Refractive index, minimum optical phonon frequency, band gap and birefringence across crystals of space group R-3

The table lists 7 crystals of space group R-3 with their refractive index, minimum optical phonon frequency, band gap and birefringence. I calculated all values with r2SCAN in the unnamed plane-wave code.

```json
[
  {"crystal": "HfZnO3", "long-wavelength refractive index": 2.1, "min. optical phonon at Γ (cm⁻¹)": 109.9, "band gap (eV)": 4.61, "birefringence, extraordinary less ordinary index": -0.121},
  {"crystal": "RbBiF6", "long-wavelength refractive index": 1.5, "min. optical phonon at Γ (cm⁻¹)": 74.3, "band gap (eV)": 3.87, "birefringence, extraordinary less ordinary index": 0.018},
  {"crystal": "C", "long-wavelength refractive index": 2.7, "min. optical phonon at Γ (cm⁻¹)": 730.4, "band gap (eV)": 3.73, "birefringence, extraordinary less ordinary index": -0.055},
  {"crystal": "Na2MgC2O6", "long-wavelength refractive index": 1.6, "min. optical phonon at Γ (cm⁻¹)": 108.2, "band gap (eV)": 5.28, "birefringence, extraordinary less ordinary index": -0.149},
  {"crystal": "RbPF6", "long-wavelength refractive index": 1.4, "min. optical phonon at Γ (cm⁻¹)": 61.7, "band gap (eV)": 8.57, "birefringence, extraordinary less ordinary index": 0.012},
  {"crystal": "KNbO3", "long-wavelength refractive index": 1.9, "min. optical phonon at Γ (cm⁻¹)": 116.8, "band gap (eV)": 4.42, "birefringence, extraordinary less ordinary index": -0.322},
  {"crystal": "CdGeO3", "long-wavelength refractive index": 2.0, "min. optical phonon at Γ (cm⁻¹)": 113.6, "band gap (eV)": 2.31, "birefringence, extraordinary less ordinary index": 0.008}
]
```

For minimum optical phonon frequency, the range runs from 61.7 cm⁻¹ for RbPF6 up to 730.4 cm⁻¹ for C. On the whole, the minimum optical phonon frequency follows the refractive index: a higher refractive index mostly comes with a higher minimum optical phonon frequency. Compare HfZnO3 with KNbO3: HfZnO3 has the higher refractive index (2.1 versus 1.9), but a minimum optical phonon frequency (109.9 cm⁻¹) that is lower than that of KNbO3 (116.8 cm⁻¹).